The table gives calculated values for 13 crystals that contain indium. It shows the band gap and effective hole mass. We used LDA in Quantum ESPRESSO 7.5 for all of them. The crystal structures were relaxed with PBE before these calculations.

```
crystal               band gap (eV)  hole mass (mₑ)
ScInN2 (R-3m)                  1.76            0.41
YScIn2N4 (Fmmm)                1.12            0.48
Y2Sc2InN5 (R3m)                0.54            0.42
ScInGe2O7 (C2)                 2.62            1.51
AlIn2AsP2 (P3m1)               0.58            0.11
Al3In3SbAs3P2 (P31m)           0.39            0.10
ScAl2InN4 (P3m1)               1.60            0.73
Y2ScInN4 (R3m)                 0.78            0.43
Y2ScInN4 (C2/m)                0.89            0.66
ScInSiGeO7 (P1)                3.00            2.08
ScGaInN3 (P3m1)                1.36            0.65
Mg4NbInO8 (I-4)                2.54            3.59
AlGaInN3 (P3m1)                1.04            0.70
```

Mg4NbInO8 has the largest effective hole mass in the table, at 3.59 mₑ. Al3In3SbAs3P2 has the smallest effective hole mass, at 0.10 mₑ. The effective hole mass and the band gap tend to rise together. A crystal with a larger effective hole mass usually has a larger band gap too.

Compare Y2ScInN4 (C2/m) with ScInN2. The effective hole mass is larger for Y2ScInN4 (C2/m) (0.66 mₑ) than for ScInN2 (0.41 mₑ). But the band gap of Y2ScInN4 (C2/m) (0.89 eV) is smaller than that of ScInN2 (1.76 eV). The 3 crystals that contain oxygen have a mean effective hole mass of 2.39 mₑ. For the rest, the mean is 0.47 mₑ.

LDA usually gives band gaps that are smaller than measured values.